Results for crystals of space group P3m1 that contain nitrogen: elastic constant C11, Drude plasma energy and elastic constant C13

Listed below are the calculated elastic constant C11, Drude plasma energy and elastic constant C13 of 14 crystals of space group P3m1 that contain nitrogen. All values come from PBEsol calculations carried out in the unnamed code.

```
crystal	C11 (GPa)	Drude plasma energy (eV)	C13 (GPa)
Ti2MoCN2	552	5.86	214.1
TiWN	487	5.44	191.7
Ti2NbCN2	553	6.31	191.3
HfWN	457	5.09	185.6
ZrWN	431	4.98	178.8
TaSiN2	448	3.15	170.3
Ta2WCN2	675	1.60	167.2
HfRuN	318	4.57	154.4
V2WCN2	678	2.07	149.8
TaAlCN	337	2.92	130.3
AlWCN	354	3.05	130.1
ZrHfCN	478	4.44	108.4
Ga2InAsN2	170	2.35	69.3
Ga2SbAsN2	146	2.99	41.6
```

The Drude plasma energy is highest for Ti2NbCN2, at 6.31 eV, and lowest for Ta2WCN2, at 1.60 eV. The table shows a tendency for the elastic constant C13 to be higher in crystals whose Drude plasma energy is higher. The tendency does not hold for every pair. For ZrHfCN, the Drude plasma energy is higher than for Ta2WCN2 (4.44 eV and 1.60 eV), but the elastic constant C13 is lower (108.4 GPa and 167.2 GPa). The series TiWN 5.44 eV, ZrWN 4.98 eV, HfWN 5.09 eV exchanges one element for the next member of its group, but the Drude plasma energy does not change monotonically along it. Averaged over the 3 crystals that contain titanium, the Drude plasma energy is 5.87 eV. For the remaining crystals the mean is 3.38 eV.